Table of distance to the site's neighbours and change in volume per atom for antimony-doped crystals that contain tin

The table lists the distance to the site's neighbours and change in volume per atom of 12 antimony-doped crystals that contain tin, calculated with r2SCAN in VASP.

| crystal | crystal structure | defect | mean distance to neighbours (Å) | change in volume (%) |
|---|---|---|---|---|
| MgSnAs2 | I-42d | Sb-doped, cell of 32 atoms | 2.75 | 2.5 |
| K2SnAs2 | Ibam | Sb-doped, cell of 30 atoms | 2.72 | 0.5 |
| Ge5Sn | I-4m2 | Sb-doped, cell of 30 atoms | 2.66 | 1.1 |
| Si5Ge4Sn3 | P3m1 | Sb-doped, cell of 36 atoms | 2.66 | 1.5 |
| SiSn | zinc blende | Sb-doped, cell of 32 atoms | 2.65 | 0.7 |
| Si3Ge6SnPb2 | P31m | Sb-doped, cell of 36 atoms | 2.63 | 0.1 |
| HfNiSn | half-Heusler | Sb-doped, cell of 24 atoms | 2.61 | −0.1 |
| Si3Sn | R3m | Sb-doped, cell of 28 atoms | 2.58 | −0.4 |
| Si7SnC8 | F-43m | Sb-doped, cell of 32 atoms | 2.10 | 2.6 |
| SiGe2SnO8 | Imm2 | Sb-doped, cell of 36 atoms | 2.04 | 3.5 |
| ZnSnO3 | R-3 | Sb-doped, cell of 40 atoms | 2.03 | 1.0 |
| Cd2GeSn2O8 | C2/m | Sb-doped, cell of 26 atoms | 2.02 | 1.4 |

Distance to the site's neighbours does not follow change in volume per atom in any clear way across these crystals.